Computed minimum direct gaps for crystals of space group P-1

Listed here are minimum direct gaps for 9 crystals of space group P-1. The values were obtained from calculations with HSE06@PBE in GPAW. The geometries used here were obtained from an earlier relaxation with PBE. The mean atomic mass is not a calculated result. It follows directly from the chemical formula.

```
crystal      minimum direct gap (eV)  mean atomic mass (u)
RuP4                           2.148                 44.99
ZrSiGe2O8                      3.843                 32.71
Li2BiAsCl12                    1.511                 45.20
Rb4SnO4                        3.773                 58.29
Na4SnO4                        3.675                 30.52
Bi3PO7                         3.486                 69.99
ZnAgP2HO7                      4.571                 29.02
K4SnO4                         3.963                 37.68
CaAs2H4O8                      5.752                 21.46
```

Crystals with a larger minimum direct gap mostly have a lower mean atomic mass. Not all crystals follow this pattern. For Rb4SnO4, the minimum direct gap is 3.773 eV and thus larger than the 2.148 eV of RuP4, while the mean atomic mass of Rb4SnO4 (58.29 u) is higher than that of RuP4 (44.99 u).